## Table of c-axis product of resistivity and mean free path and Young's modulus for crystals of three elements

For 16 crystals of three elements, the c-axis product of resistivity and mean free path and Young's modulus were calculated with PBEsol, using the unnamed code, and are summarised in the table.

| crystal | structure | c-axis product of resistivity and mean free path (×10⁻¹⁶ Ω m²) | Young's modulus (GPa) |
|---|---|---|---|
| HfTi2N3 | P-3m1 | 8.164 | 459 |
| Zr2VN3 | I4/mmm | 26.508 | 359 |
| TiTaB2 | P4/mmm | 9.004 | 341 |
| NbAlC2 | P-6m2 | 52.940 | 341 |
| TaWGe4 | P4/mmm | 39.670 | 332 |
| Ta2Al3Ni | R-3m | 14.087 | 309 |
| NbAl2Ru3 | P4/mmm | 12.085 | 295 |
| TaSiSb | P4/nmm | 40.466 | 253 |
| TaNbRu2 | P4/mmm | 7.259 | 237 |
| Sc2AlC2 | I4/mmm | 10.365 | 234 |
| TaNbP2 | P4/mmm | 6.221 | 219 |
| Ta2CuIr | I4/mmm | 9.049 | 204 |
| Al3CoRh | P3m1 | 10.921 | 187 |
| CuAuPd2 | P3m1 | 14.921 | 149 |
| Al4CuRh | I422 | 12.871 | 102 |
| AlCu2Ag | P4mm | 8.583 | 101 |

No consistent tendency linking the c-axis product of resistivity and mean free path to the Young's modulus is observed in the table. Of the crystals listed, HfTi2N3 has the highest Young's modulus, at 459 GPa, and AlCu2Ag the lowest, at 101 GPa. A mean Young's modulus of 139 GPa is obtained for the 4 crystals that contain copper, compared with 297 GPa for the rest.